**Formation energy, volume per atom and density calculated for crystals of space group P4mm**

PET-OMat-S calculations with UPET were performed for 16 crystals of space group P4mm, and the resulting formation energy, volume per atom and density are given in the table. The values of the mean atomic mass are derived from the composition alone and are not results of the calculations.

| crystal | formation energy (eV/atom) | volume per atom (Å³) | density (g/cm³) | mean atomic mass (u) |
|---|---|---|---|---|
| Rb2Li2SeS | -1.19 | 25.678 | 3.2 | 49 |
| Na4Mn4As3P | -0.36 | 18.011 | 4.4 | 47 |
| Sc2V2SiGe | -0.63 | 16.917 | 4.8 | 49 |
| YSc4InN6 | -1.53 | 12.385 | 5.2 | 39 |
| TiNb5CN5 | -1.01 | 10.946 | 7.5 | 50 |
| FeCoSiGe | -0.21 | 11.540 | 7.8 | 54 |
| Mn3Fe3Sn2 | 0.10 | 14.106 | 8.4 | 71 |
| TiCoAg2 | -0.04 | 15.793 | 8.5 | 81 |
| MnFeNi2 | 0.00 | 11.083 | 8.5 | 57 |
| FeCo3Ni3Ge | -0.10 | 11.152 | 9.0 | 60 |
| NiIrSi2 | -0.48 | 12.917 | 9.9 | 77 |
| ZrTaCu2 | 0.05 | 16.200 | 10.2 | 100 |
| PdPtSiGe | -0.43 | 15.567 | 10.7 | 101 |
| Ta3Mo3N4 | -0.76 | 11.764 | 12.5 | 89 |
| TaCuRhRu | -0.28 | 14.502 | 12.8 | 112 |
| HfCrW2N2 | -0.60 | 12.000 | 14.4 | 104 |

As a general tendency, crystals whose density is higher also have a higher mean atomic mass. One counterexample is found in YSc4InN6, whose density is higher than that of Rb2Li2SeS (5.2 g/cm³ against 3.2 g/cm³) while its mean atomic mass is lower (39 u against 49 u). Rb2Li2SeS is found to be less dense than YSc4InN6, although its atoms are heavier. This is explained by the larger volume per atom of Rb2Li2SeS, 25.678 Å³ against 12.385 Å³. The upper end of the density range is occupied by HfCrW2N2 (14.4 g/cm³) and the lower end by Rb2Li2SeS (3.2 g/cm³). The 3 crystals that contain tantalum show a mean density of 11.8 g/cm³, compared with 7.9 g/cm³ for the remaining ones.